## Density of states near the Fermi level, maximum shift of a host atom and outward shift of the neighbours of sulfur vacancies

Below are calculated values of the density of states near the Fermi level, maximum shift of a host atom and outward shift of the neighbours for 9 sulfur vacancies, obtained with PBE+D3(BJ) in GPAW.

```
crystal    crystal structure                                               defect  DOS within 0.4 eV of the Fermi level (states/eV per atom)  max. shift of a host atom (Å)  mean outward shift of neighbours (Å)
NbW2MoS8                P3m1            S vacancy (site 7 of 8), cell of 35 atoms                                                      0.204                            0.0                                   0.0
TaWMo2S8               P-6m2            S vacancy (site 2 of 4), cell of 35 atoms                                                      0.226                            0.1                                   0.0
TaWS4                  P-6m2           S vacancy (next to 3 Ta), cell of 23 atoms                                                      0.253                            0.3                                   0.1
TiMoS4                 P-6m2           S vacancy (next to 3 Ti), cell of 23 atoms                                                      0.265                            0.6                                   0.2
VMoSeS3                 P3m1            S vacancy (site 3 of 3), cell of 23 atoms                                                      0.368                            0.0                                   0.0
ZrTiSe2S2              P-3m1                          S vacancy, cell of 23 atoms                                                      0.401                            0.3                                   0.3
Ta2WMoS8                Pmm2  S vacancy (next to 1 Mo and 2 Ta), cell of 23 atoms                                                      0.404                            0.1                                  -0.1
TaMoS4                 P-6m2           S vacancy (next to 3 Mo), cell of 23 atoms                                                      0.444                            0.1                                   0.0
NbMoSe2S2               P3m1           S vacancy (next to 3 Mo), cell of 23 atoms                                                      0.475                            0.1                                   0.0
```

- Across the table, the density of states near the Fermi level ranges from 0.204 states/eV per atom for the S vacancy in NbW2MoS8 to 0.475 states/eV per atom for the S vacancy in NbMoSe2S2.
- We see no clear connection between the outward shift of the neighbours and the density of states near the Fermi level among these crystals.
- The 4 crystals that contain tungsten have a mean density of states near the Fermi level of 0.272 states/eV per atom, compared with 0.391 states/eV per atom for the others.